# Table: net spin moment per atom and Fermi velocity of crystals that contain nickel

This table holds the calculated net spin moment per atom and Fermi velocity of 8 crystals that contain nickel. The calculations were done in SIESTA 5.4.2 at the PBEsol level. The atomic positions and cell shapes were relaxed with PBE first. The column with the mean atomic mass needs no calculation, since the formula alone determines it.

| crystal | net moment per atom (μB) | mean Fermi velocity (×10⁵ m/s) | mean atomic mass (u) |
|---|---|---|---|
| CoNiRu2 (P-6m2) | 0.199 | 3.27 | 79.9 |
| CoNi2Pt (R3m) | 0.834 | 2.88 | 92.8 |
| FeNi (P4/mmm) | 1.651 | 4.69 | 57.3 |
| FeNiPt2 (P4/mmm) | 1.196 | 3.52 | 126.2 |
| MnFeCoNi (P4mm) | 2.182 | 2.60 | 57.1 |
| NiPt (P4/mmm) | 0.550 | 3.17 | 126.9 |
| Co2NiCu (Pmm2) | 0.999 | 2.52 | 60.0 |
| CoNiO2 (R-3m) | 0.250 | 1.31 | 37.4 |

- Knowing the net spin moment per atom of a crystal here does not tell you much about its Fermi velocity.
- Splitting the table helps here: the 3 crystals that contain iron have an average net spin moment per atom of 1.676 μB, the other crystals one of 0.566 μB.
- The largest net spin moment per atom in the table belongs to MnFeCoNi, with 2.182 μB, and the smallest to CoNiRu2, with 0.199 μB.